Here is a table of 15 crystals of two elements with their transverse speed of sound, longitudinal speed of sound and density, all calculated with PET-MAD-S 1.6 in UPET 0.3.1.

| crystal | structure | transverse speed of sound (km/s) | longitudinal speed of sound (km/s) | density (g/cm³) |
|---|---|---|---|---|
| SiC | rock salt | 7.87 | 12.04 | 4.057 |
| WO3 | P4/nmm | 3.52 | 6.13 | 6.929 |
| OsSe2 | Pnnm | 3.20 | 5.45 | 10.374 |
| Li2S3 | Cmc2_1 | 2.82 | 4.92 | 1.929 |
| NbMo2 | P-3m1 | 2.81 | 5.26 | 9.576 |
| TiOs | CsCl type | 2.70 | 5.04 | 13.412 |
| TiO2 | P3_221 | 2.60 | 6.53 | 2.239 |
| ZnO | P4_2/mnm | 2.51 | 5.78 | 5.490 |
| IrSi | P2_13 | 2.39 | 4.81 | 13.716 |
| HfS2 | Fd-3m | 2.30 | 3.90 | 5.804 |
| LaMg | CsCl type | 1.95 | 3.58 | 4.292 |
| LiLu | CsCl type | 1.80 | 3.46 | 6.729 |
| ThY | P4/mmm | 1.64 | 2.75 | 8.305 |
| PdTe2 | Pa-3 | 1.40 | 3.32 | 7.915 |
| TlCl | CsCl type | 1.24 | 2.38 | 7.037 |

At the top end of the transverse speed of sound column sits SiC with 7.87 km/s. At the bottom end sits TlCl with 1.24 km/s. The longitudinal speed of sound and the transverse speed of sound broadly move together here. A higher longitudinal speed of sound usually means a higher transverse speed of sound, though not in every case. ZnO and Li2S3 are a case where the trend breaks. Although ZnO has the higher longitudinal speed of sound, at 5.78 km/s versus 4.92 km/s, its transverse speed of sound is lower, at 2.51 km/s versus 2.82 km/s.